Calculated refractive index and effective hole mass of 9 crystals of three elements are collected in the table. All values were obtained with PBEsol in VASP.

\begin{tabular}{lrr}
\hline
crystal & long-wavelength refractive index & hole mass (mₑ) \\
\hline
SnSiO3 (R-3) & 2.1 & 0.45 \\
WPbO4 (I4\_1/a) & 2.3 & 1.39 \\
BaSi6N8 (Imm2) & 2.2 & 1.76 \\
CaSi6N8 (Imm2) & 2.2 & 1.51 \\
Al3AsP2 (P-4m2) & 3.0 & 0.32 \\
Ga2CS (P3m1) & 2.9 & 0.34 \\
KAg3Br4 (Pm-3m) & 2.3 & 0.63 \\
HfSiO4 (I-4m2) & 2.0 & 5.28 \\
LaOF (P4/nmm) & 1.9 & 2.41 \\
\hline
\end{tabular}

A larger effective hole mass is, in most cases, accompanied by a lower refractive index. Compared with SnSiO3, WPbO4 has a larger effective hole mass (1.39 mₑ against 0.45 mₑ) but a higher refractive index (2.3 against 2.1), contrary to the trend. The largest effective hole mass in the set belongs to HfSiO4, at 5.28 mₑ, while Al3AsP2 has the smallest effective hole mass, at 0.32 mₑ. The 4 crystals that contain oxygen have a mean effective hole mass of 2.38 mₑ, compared with 0.91 mₑ for the others.